## Crystals that contain germanium: effective hole mass, effective electron mass and refractive index

The rows hold 17 crystals that contain germanium. Their effective hole mass, effective electron mass and refractive index are calculated values, obtained with r2SCAN in the unnamed plane-wave code.

| crystal | structure | hole mass (mₑ) | electron mass (mₑ) | long-wavelength refractive index |
|---|---|---|---|---|
| Zr2Si3GeO12 | P2 | 2.72 | 1.0 | 1.668 |
| In2Ge2O7 | C2/m | 1.38 | 0.3 | 1.893 |
| HfGeO4 | C2/m | 2.32 | 0.5 | 1.916 |
| Ge2N2O | Cmc2_1 | 1.49 | 0.3 | 1.958 |
| GeO2 | rutile | 1.29 | 0.3 | 2.002 |
| GePN3 | Amm2 | 0.85 | 0.4 | 2.113 |
| HfGe3O8 | P-42m | 1.75 | 0.3 | 2.122 |
| Si2Ge3SnN8 | Pm | 1.43 | 0.3 | 2.161 |
| Zn4SiGe3N8 | P1 | 1.24 | 0.2 | 2.268 |
| Ge3SnS8 | C2 | 0.73 | 0.5 | 2.292 |
| ZnBeGe2N4 | I-4 | 0.52 | 0.3 | 2.300 |
| Ge3Se4O2 | P1 | 1.17 | 0.4 | 2.526 |
| Ge3SnSe8 | C2 | 0.53 | 0.4 | 2.541 |
| GeC | P3m1 | 0.44 | 0.4 | 2.754 |
| MgGeAsP | I2_12_12_1 | 0.26 | 0.4 | 3.024 |
| Zn2SiGeP4 | I-4 | 0.29 | 0.5 | 3.166 |
| TaIrGe | half-Heusler | 0.64 | 0.3 | 4.058 |

- At the top for refractive index stands TaIrGe, with 4.058. At the bottom stands Zr2Si3GeO12, with 1.668.
- Where the effective hole mass is larger, the refractive index is mostly lower.
- Exceptions exist. Take HfGe3O8: its effective hole mass, 1.75 mₑ, is larger than that of In2Ge2O7, 1.38 mₑ. Yet its refractive index, 2.122, is higher than that of In2Ge2O7, 1.893.
- A further exception: TaIrGe has a larger effective hole mass than GeC (0.64 mₑ vs. 0.44 mₑ), but its refractive index is higher (4.058 vs. 2.754).
- Split the table. The 7 crystals that contain oxygen average 2.012 in refractive index, the remaining ones 2.668.